Using VASP 6.6.1, I obtained the volume per atom, effective electron mass and density of 11 crystals that contain tantalum at the PBE level. These calculated values are listed in the table.

```
crystal     structure  volume per atom (Å³)  electron mass (mₑ)  density (g/cm³)
LuScTa2O8          P2                12.311                 1.8            7.979
ScTaO4         P2_1/c                12.007                 1.4            6.682
LaTaPb2O6          R3                16.168                 1.3            8.527
TaCu3Te4        P-43m                27.166                 1.0            6.739
Ba2LaTaO6        Amm2                18.409                 0.9            6.228
TaNbAg2O6          C2                16.714                 0.7            5.818
Li2TaNbS6      Pmc2_1                20.959                 0.6            3.804
Na3TaH6O7          R3                10.361                 0.5            3.469
TaNbAs2O10       P4mm                13.371                 0.5            5.178
KLiTa2O6         Pmm2                12.946                 0.5            6.464
La2TaAlO7        Cmmm                14.660                 0.3            6.155
```

In this table I find no clear relation between the volume per atom and the density. The density equals the mean atomic mass divided by the volume per atom. With the mass in u and the volume in Å³, multiplying this ratio by 1.6605 gives the density in g/cm³. Of the crystals in the table, TaCu3Te4 has the largest volume per atom, 27.166 Å³, and Na3TaH6O7 has the smallest, 10.361 Å³.

Calculations with PBE usually overestimate volumes by a small amount, which leads to slightly underestimated densities.